For 12 point defects in crystals that contain oxygen, I ran PBE calculations in CP2K 2026.2 and collected the gap between filled and empty levels and defect formation energy in the table below.

| crystal | crystal structure | defect | gap between filled and empty levels (eV) | defect formation energy (eV) |
|---|---|---|---|---|
| KLiTa2O6 | Pmm2 | Ta vacancy, cell of 29 atoms | 0.5 | 13.913 |
| Ba2ZrSnO6 | I4/m | Ba interstitial, cell of 31 atoms | 0.1 | 11.442 |
| CaWO4 | I4_1/a | Ca vacancy, cell of 23 atoms | 0.0 | 10.731 |
| HfGeO4 | I4_1/a | Ge-on-Hf antisite, cell of 24 atoms | 1.7 | 8.504 |
| LaYTa2O8 | P2 | O vacancy (site 2 of 4), cell of 23 atoms | 1.1 | 6.593 |
| Mg3ZnO4 | R-3m | O vacancy (next to 3 Mg and 3 Zn), cell of 31 atoms | 1.9 | 5.033 |
| NaLiTa2O6 | R3 | Li vacancy, cell of 39 atoms | 0.0 | 4.600 |
| MgAlInO4 | R3m | Cu interstitial, cell of 29 atoms | 0.0 | 4.385 |
| HfTiO4 | P-42_1m | O interstitial, cell of 25 atoms | 2.5 | 1.423 |
| SrCdAg4O4 | C2 | Ag vacancy (site 2 of 2), cell of 29 atoms | 0.0 | 0.748 |
| TaNb2BiO10 | Amm2 | Ta-on-Nb antisite (site 2 of 2), cell of 28 atoms | 1.2 | −1.059 |
| HfSn3O8 | P2/m | Li interstitial, cell of 25 atoms | 0.0 | −1.184 |

I could not find a consistent link between the defect formation energy and the gap between filled and empty levels in these data.

These are neutral defects, and the energies assume exchange of atoms with the pure elements.